### Maximum shift of a host atom, gap between filled and empty levels and defect formation energy of lead interstitials

r2SCAN calculations in VASP give the maximum shift of a host atom, gap between filled and empty levels and defect formation energy of the 6 lead interstitials listed here.

| crystal | crystal structure | defect | max. shift of a host atom (Å) | gap between filled and empty levels (eV) | defect formation energy (eV) |
|---|---|---|---|---|---|
| PbTe | rock salt | Pb interstitial, cell of 33 atoms | 0.355 | 0.000 | 3.82 |
| Na2MgPb | P6_3/mmc | Pb interstitial, cell of 33 atoms | 0.398 | 0.000 | 0.91 |
| PbS | rock salt | Pb interstitial, cell of 33 atoms | 0.491 | 0.000 | 3.50 |
| MgPb3Se4 | R-3m | Pb interstitial, cell of 33 atoms | 0.625 | 0.299 | 3.20 |
| Pb2SeS | R-3m | Pb interstitial, cell of 29 atoms | 1.332 | 0.508 | 2.70 |
| PbSb2O6 | P-31m | Pb interstitial, cell of 28 atoms | 1.780 | 2.038 | 2.73 |

In most cases, the crystals with the larger gap between filled and empty levels also have the larger maximum shift of a host atom. The defects are neutral, and their energies refer to atoms exchanged with the pure elements.